Crystals that contain arsenic: mean nearest-neighbour distance and shear modulus

Table 1 lists the mean nearest-neighbour distance and shear modulus of 16 crystals that contain arsenic, calculated at the PET-MAD-S 1.6 level with UPET 0.3.1. From the formula alone, the mean atomic mass is fixed, so it is not a computed result.

```
crystal	structure	mean nearest-neighbour distance (Å)	shear modulus (GPa)	mean atomic mass (u)
CsSnAs	P6_3mc	3.0230	14	108.8
ScGaAs2	R-3m	2.6820	24	66.1
In6Sb3As2P	Cm	2.6623	23	102.9
Ga3In3Sb5As	Cm	2.6221	25	103.1
In5As4P	Imm2	2.6092	25	90.5
Al3GaSb3As	Cm	2.5730	30	73.9
Al2GaInSb2As2	Pmm2	2.5538	30	79.0
AlGa2InSb2As2	Pm	2.5502	30	84.3
Mg2AsBr	R3m	2.5492	13	50.9
Al3GaSb2As2	Cmm2	2.5346	33	68.0
Al3Ga2SbAs4	R3m	2.4726	38	64.2
Zn3AsP	Cmme	2.4632	35	60.4
Ga5Sb2As2P	Imm2	2.4598	38	77.3
Al3AsP2	C222	2.3899	45	36.3
BeGeAs2	I-42d	2.3058	51	57.9
BSbAsP	R3m	2.1360	27	59.6
```

With few exceptions, the mean nearest-neighbour distance is smaller where the shear modulus is higher. Exceptions do occur. Al3Ga2SbAs4 has a higher shear modulus than BSbAsP (38 GPa against 27 GPa), yet its mean nearest-neighbour distance is larger (2.4726 Å against 2.1360 Å). BeGeAs2 shows the highest shear modulus in the set, 51 GPa, and Mg2AsBr the lowest, 13 GPa.